The elastic constant C12, effective electron mass and electronic permittivity of crystals of space group Fm-3m

For 9 crystals of space group Fm-3m, the table gives the elastic constant C12, effective electron mass and electronic permittivity as calculated with PBEsol in the unnamed code.

```
crystal    C12 (GPa)  electron mass (mₑ)  electronic relative permittivity
Na6CdI8            7               0.411                             3.653
Rb2SnCl6           9               0.479                             2.963
Cs2SnF6           10               0.705                             2.134
Li6CdBr8          16               0.348                             3.728
Sr2ScNbO6         82               0.571                             4.960
BaZr2PbO6         88               0.366                             5.955
LiRePb2O6         89               0.690                             7.416
BaSrTi2O6        108               0.555                             6.520
Ba2TaAlO6        126               0.837                             4.704
```

The elastic constant C12 and the electronic permittivity tend to increase together across the table. An exception is Cs2SnF6: its elastic constant C12 is higher than that of Na6CdI8 (10 GPa against 7 GPa), yet its electronic permittivity is lower (2.134 against 3.653).